Point defects in crystals that contain sulfur compared by change in volume per atom and distance to the site's neighbours

What this table holds is the change in volume per atom and distance to the site's neighbours of 14 point defects in crystals that contain sulfur. None of it is measured: every value comes from r2SCAN+D3(BJ) calculations run in the unnamed code.

```
crystal     crystal structure                                                               defect  change in volume (%)  mean distance to neighbours (Å)
MoS2                 P6_3/mmc                                                             12.5% Cu                 0.686                           2.4083
GaIn3Se3S                P3m1                                           Si-doped, cell of 32 atoms                 0.010                           2.4391
ZnHgS2                 P6_3mc                                           Au-doped, cell of 32 atoms                −1.083                           2.4488
Mo4Se3S5                 P3m1                                                                5% As                −0.195                           2.5278
TiS2                CdI2 type                                                             12.5% Br                 3.566                           2.6409
Pt2Sn3S10                C2/m                                           As-doped, cell of 45 atoms                −0.608                           2.6487
GaS                  P6_3/mmc                                                             6.25% Pb                 2.728                           2.6517
SnSeS                    P3m1                                           As-doped, cell of 27 atoms                −1.772                           2.6939
ZrHf3S8                  C2/m                                                             12.5% As                −0.030                           2.7074
TaS2                     R-3m                                           Te-doped, cell of 24 atoms                 3.300                           2.7760
As2S3                  P2_1/c                                                             8.33% Br                 2.278                           2.8833
Bi2S2O                 P4/nmm                                                             12.5% Te                 5.587                           3.0067
PtSnSeS3                 P3m1  I-doped, −0.8% biaxial strain in the (0001) plane, cell of 24 atoms                 2.453                           3.0097
Bi2Sb2Te5S                 Cm                                           Sn-doped, cell of 30 atoms                −0.325                           3.0836
```

If you run down the column, Bi2S2O with 12.5% Te has the largest change in volume per atom at 5.587 %, and As-doped SnSeS has the smallest at −1.772 %. Sorting by distance to the site's neighbours leaves the changes in volume per atom scattered, so for this set there is no clear link between them. For TiS2 with 12.5% Br and As-doped Pt2Sn3S10 the distance to the site's neighbours barely differs (2.6409 Å, 2.6487 Å), whereas the change in volume per atom clearly does (3.566 %, −0.608 %).